# Minimum direct gaps across crystals that contain nitrogen

Below you'll find minimum direct gaps for 15 crystals that contain nitrogen. These are calculated values (G0W0@PBE, run in ABINIT 10.8.3). The structures themselves come from an earlier relaxation with rev-vdW-DF2, not with the method used here. The mean atomic mass doesn't come out of the calculations at all. It is fixed by the formula.

```
crystal	mean atomic mass (u)	minimum direct gap (eV)
GaN (P6_3/mmc)	42	2.68
GaN (P-6m2)	42	2.55
GaN (Fmm2)	42	2.67
GaN (zinc blende)	42	2.59
B2AsN (P-6m2)	28	0.74
AlN (P6_3/mmc)	20	3.86
B2PN (P-6m2)	17	0.90
AlBN2 (Amm2)	16	4.23
AlBN2 (Pm)	16	4.41
BN (P6_3/mmc)	12	4.90
BN (NiAs type)	12	5.87
BN (rock salt)	12	6.71
BN (P-6m2)	12	5.87
BN (wurtzite)	12	10.15
BN (zinc blende)	12	10.89
```

As a rule, a larger minimum direct gap goes along with a lower mean atomic mass in this table, though it doesn't hold for every pair. One exception is GaN (P6_3/mmc) compared with B2PN: the minimum direct gap of GaN (P6_3/mmc) is larger (2.68 eV against 0.90 eV), but its mean atomic mass is higher, at 42 u against 17 u. For the 4 crystals that contain gallium, the mean minimum direct gap is 2.62 eV. For all the others it is 5.32 eV. Look at BN (P6_3/mmc) 4.90 eV, AlN 3.86 eV, GaN (P6_3/mmc) 2.68 eV: one element changes down a group, and the minimum direct gap decreases every time. Of all the crystals listed, BN (zinc blende) has the largest minimum direct gap and B2AsN the smallest minimum direct gap: 10.89 eV and 0.74 eV, respectively.